For 8 crystals of space group R-3m, the band gaps given below were calculated with PBEsol+D3(BJ) using GPAW 26.7.0. All structures were taken after a relaxation with r2SCAN. The formula alone fixes the mean atomic mass, so this column is not a calculated result.

```
crystal     mean atomic mass (u)  band gap (eV)
AlAgO2                     41.71           1.44
AlAgS2                     49.74           1.63
Rb2LiInCl6                 50.54           3.29
AlAgSe2                    73.20           0.82
Cs2O                       93.94           0.91
CuAgSn                     96.71           0.00
InAg                      111.34           0.00
Cs4Au7Sn2                 165.22           0.00
```

One element descends its group in the series AlAgO2 1.44 eV, AlAgS2 1.63 eV, AlAgSe2 0.82 eV, yet the band gap goes up and down rather than steadily one way. The band gap and the mean atomic mass tend to move in opposite directions: a larger band gap usually means a lower mean atomic mass. Rb2LiInCl6 and AlAgO2 go against this tendency: Rb2LiInCl6 has the larger band gap (3.29 eV against 1.44 eV), yet its mean atomic mass, 50.54 u, is higher than that of AlAgO2, 41.71 u.